## Calculated elastic constant C33, shear modulus and elastic constant C12 of crystals that contain aluminium

Below are 20 crystals that contain aluminium. For each one, UPET calculations at the PET-OMat-S level give the elastic constant C33, shear modulus and elastic constant C12 shown.

| crystal | structure | C33 (GPa) | shear modulus (GPa) | C12 (GPa) |
|---|---|---|---|---|
| Al4GaBN6 | P3m1 | 421.7 | 72.4 | 203 |
| Al4Ir2Ru2Mo | P3m1 | 204.9 | 28.1 | 147 |
| Al3CoAgPt | P4mm | 158.3 | 34.8 | 135 |
| Ti2Al3NiRu4 | P4mm | 345.1 | 97.8 | 127 |
| HfAlCu2 | P4mm | 166.2 | 46.2 | 116 |
| ScAl2InN4 | P3m1 | 269.7 | 74.5 | 99 |
| Ti2AlCu | I4/mmm | 156.9 | 38.1 | 96 |
| Ti4AlCoN2 | P-6m2 | 286.3 | 86.5 | 90 |
| Hf3Ti3Al2C4 | P-3m1 | 297.7 | 112.7 | 83 |
| Al7Ni | P-6m2 | 117.2 | 10.6 | 76 |
| AlIn6As2N5 | R3m | 163.9 | 27.2 | 64 |
| Hf6AlBSb | P-6 | 184.5 | 73.9 | 60 |
| ThAl8Ni4 | I4/mmm | 237.4 | 79.2 | 60 |
| Mg2AlCuS4 | I-42m | 90.1 | 25.8 | 54 |
| AlCuBrN | R3m | 51.7 | 18.0 | 51 |
| MnAl | P4/mmm | 197.4 | 91.0 | 50 |
| AlGaCu2Te4 | I-4 | 67.5 | 22.7 | 39 |
| AlGa5Sb3As3 | R3 | 112.6 | 29.8 | 33 |
| AlGaIn4Sb6 | P3m1 | 75.3 | 18.5 | 26 |
| AlGa2In2As5 | I-4m2 | 83.4 | 31.2 | 22 |

Sort the table by elastic constant C33, and the shear modulus mostly increases along with it. Compare Al4GaBN6 and MnAl: the elastic constant C33 is 421.7 GPa for Al4GaBN6 and 197.4 GPa for MnAl, while the shear modulus is 72.4 GPa and 91.0 GPa. So Al4GaBN6 has the higher elastic constant C33 but a lower shear modulus. Hf3Ti3Al2C4 has the highest shear modulus in the table, 112.7 GPa, and Al7Ni has the lowest, 10.6 GPa.